Computed values of maximum gap near the Fermi level and defect formation energy across nitrogen vacancies

Calculations with PBE in Quantum ESPRESSO were carried out for 19 nitrogen vacancies. The table gives the resulting maximum gap near the Fermi level and defect formation energy.

```
crystal     crystal structure                                                                                        defect  max. gap near the Fermi level (eV)  defect formation energy (eV)
Al5GaN6                    Cm                                                     N vacancy (site 3 of 6), cell of 35 atoms                                2.50                           5.9
Sn3N4                   Fd-3m                                                                   N vacancy, cell of 27 atoms                                0.28                           1.4
Ga3InN4                  Amm2  N vacancy (next to 3 Ga and 1 In), −0.5% biaxial strain in the (010) plane, cell of 31 atoms                                1.59                           2.3
ScInN2                   R-3m                           N vacancy, +2% biaxial strain in the (0001) plane, cell of 27 atoms                                1.39                           2.5
ScAl5N6                    R3                                                     N vacancy (site 2 of 4), cell of 23 atoms                                1.37                           4.8
Ga3NO3                   R-3m                                                                   N vacancy, cell of 27 atoms                                0.86                           3.1
Si5GeN8                  R-3m                                           N vacancy (next to 1 Ge and 3 Si), cell of 27 atoms                                0.85                           4.0
Al2GaN3                    Cm                                                     N vacancy (site 6 of 6), cell of 23 atoms                                2.12                           5.1
ScGaN2                   R-3m                                                                   N vacancy, cell of 27 atoms                                0.85                           3.1
Sc2InN3                 P-3m1                                                     N vacancy (site 2 of 4), cell of 35 atoms                                0.28                           1.2
Si3Ge3N8                 Imm2                                                     N vacancy (site 2 of 4), cell of 27 atoms                                1.21                           2.5
Si4GeSnN8                 R3m                                           N vacancy (next to 1 Ge and 3 Si), cell of 27 atoms                                0.51                           3.3
AlGa3In4N8                P-4                                           N vacancy (next to 1 Ga and 3 In), cell of 31 atoms                                1.11                           1.6
GaIn3N4                    Pm                                                     N vacancy (site 3 of 8), cell of 31 atoms                                0.54                           2.0
ZnSiN2                   P3m1                                                    N vacancy (next to 1 Si), cell of 35 atoms                                0.57                           1.5
Si2GeN4                P2_1/m                                                     N vacancy (site 3 of 4), cell of 27 atoms                                1.45                           4.3
Ge3N4                  P6_3/m                                                     N vacancy (site 2 of 2), cell of 27 atoms                                1.29                           2.5
Ge2SnN4                  Imma                                           N vacancy (next to 3 Ge and 1 Sn), cell of 27 atoms                                0.40                           1.3
GaIn5N6                  P3m1                                                     N vacancy (site 2 of 6), cell of 35 atoms                                0.27                           1.3
```

In general, the maximum gap near the Fermi level is larger where the defect formation energy is higher, with some exceptions. Not every pair follows the trend, however. The N vacancy in Si5GeN8 has a higher defect formation energy than the N vacancy in Ga3InN4, with 4.0 eV compared with 2.3 eV, but its maximum gap near the Fermi level of 0.85 eV is smaller than the 1.59 eV of the N vacancy in Ga3InN4. The tendency likewise fails for the N vacancy in Si4GeSnN8 relative to the N vacancy in AlGa3In4N8. With values of 3.3 eV and 1.6 eV, the defect formation energy of the N vacancy in Si4GeSnN8 is higher, whereas its maximum gap near the Fermi level (0.51 eV) is smaller than that of the N vacancy in AlGa3In4N8 (1.11 eV). Of the crystals in the table, the N vacancy in Al5GaN6 has the highest defect formation energy at 5.9 eV, and the N vacancy in Sc2InN3 the lowest at 1.2 eV. Dividing the table into the 4 crystals that contain aluminium and the remainder gives mean defect formation energies of 4.3 eV and 2.4 eV, respectively. Defect energies are stated for neutral defects, with atoms exchanged with the pure elements.